Computed Debye temperature, estimated Vickers hardness and maximum zone-centre phonon frequency without LO shift for crystals of space group P3m1

Below are the Debye temperature, estimated Vickers hardness and maximum zone-centre phonon frequency without LO shift for 13 crystals of space group P3m1. I computed every value with PET-OMat-S in UPET. Not all of these crystals are known to be makeable. Calculations like these cannot settle that, and some exist only on paper.

```
crystal       elastic Debye temperature (K)  estimated Vickers hardness (GPa)  max. phonon at Γ, no LO shift (cm⁻¹)
Al3GaB2N6                               816                              15.3                                1147.4
Si4GeC                                  538                               8.4                                 723.0
GaBP2                                   585                              11.2                                 686.8
AlGa2AsN2                               453                               8.5                                 686.1
Ge7C                                    348                               6.6                                 574.4
GaIn2AsN2                               301                               5.2                                 563.5
In8P3N5                                 310                               5.4                                 509.3
Al5GaAs3P3                              427                               6.5                                 448.5
Si2Ge3Sn                                336                               5.9                                 373.3
Al2In4Sb3As3                            232                               3.6                                 342.5
Al2InSb2As                              256                               3.9                                 340.6
In3Sb2P                                 205                               3.1                                 278.1
Ga2InSbAs2                              240                               3.8                                 233.4
```

The Debye temperature of Al3GaB2N6, 816 K, is the highest Debye temperature here, while that of In3Sb2P, 205 K, is the lowest Debye temperature. Where the Debye temperature is higher, the estimated Vickers hardness is usually higher too. The rule is not strict. Compare Si4GeC and AlGa2AsN2. The Debye temperature of Si4GeC is higher (538 K against 453 K), and still its estimated Vickers hardness is lower (8.4 GPa against 8.5 GPa). Taking only the 6 crystals that contain indium, I get a mean Debye temperature of 257 K. The others give 500 K.